The values in the table were not taken from experiment but calculated with rev-vdW-DF2 in VASP 6.6.1: they gave the density, volume per atom and formation energy of 9 crystals that contain tantalum. Unlike the other columns, the mean atomic mass was not calculated but taken from the chemical formula.

```json
[
  {"crystal": "Ca2TaBiO6", "structure": "Pmm2", "density (g/cm³)": 5.70, "mean atomic mass (u)": 56.61, "volume per atom (Å³)": 16.49, "formation energy (eV/atom)": -2.5711},
  {"crystal": "TaN", "structure": "NiAs type", "density (g/cm³)": 15.21, "mean atomic mass (u)": 97.48, "volume per atom (Å³)": 10.65, "formation energy (eV/atom)": -1.2520},
  {"crystal": "TaNb3S8", "structure": "Imm2", "density (g/cm³)": 5.24, "mean atomic mass (u)": 59.68, "volume per atom (Å³)": 18.90, "formation energy (eV/atom)": -1.2171},
  {"crystal": "Hf2TiTa2Se10", "structure": "P3m1", "density (g/cm³)": 7.53, "mean atomic mass (u)": 103.76, "volume per atom (Å³)": 22.87, "formation energy (eV/atom)": -1.0638},
  {"crystal": "TaW3S8", "structure": "Pmm2", "density (g/cm³)": 7.50, "mean atomic mass (u)": 82.41, "volume per atom (Å³)": 18.24, "formation energy (eV/atom)": -1.0187},
  {"crystal": "TiTaNbC3", "structure": "P-3m1", "density (g/cm³)": 9.10, "mean atomic mass (u)": 59.63, "volume per atom (Å³)": 10.88, "formation energy (eV/atom)": -0.7597},
  {"crystal": "TaPt2Se4S2", "structure": "P3m1", "density (g/cm³)": 8.31, "mean atomic mass (u)": 105.68, "volume per atom (Å³)": 21.13, "formation energy (eV/atom)": -0.5487},
  {"crystal": "Ta2W2Te3Se5", "structure": "P3m1", "density (g/cm³)": 9.04, "mean atomic mass (u)": 125.60, "volume per atom (Å³)": 23.06, "formation energy (eV/atom)": -0.4704},
  {"crystal": "TaWTe4", "structure": "P-6m2", "density (g/cm³)": 9.15, "mean atomic mass (u)": 145.86, "volume per atom (Å³)": 26.46, "formation energy (eV/atom)": -0.1629}
]
```

The table showed a tendency for the mean atomic mass to be higher in crystals whose volume per atom was larger. This did not hold for Ca2TaBiO6 and TaN. Although the volume per atom was larger for Ca2TaBiO6 (16.49 Å³) than for TaN (10.65 Å³), the mean atomic mass of Ca2TaBiO6 (56.61 u) was lower than that of TaN (97.48 u).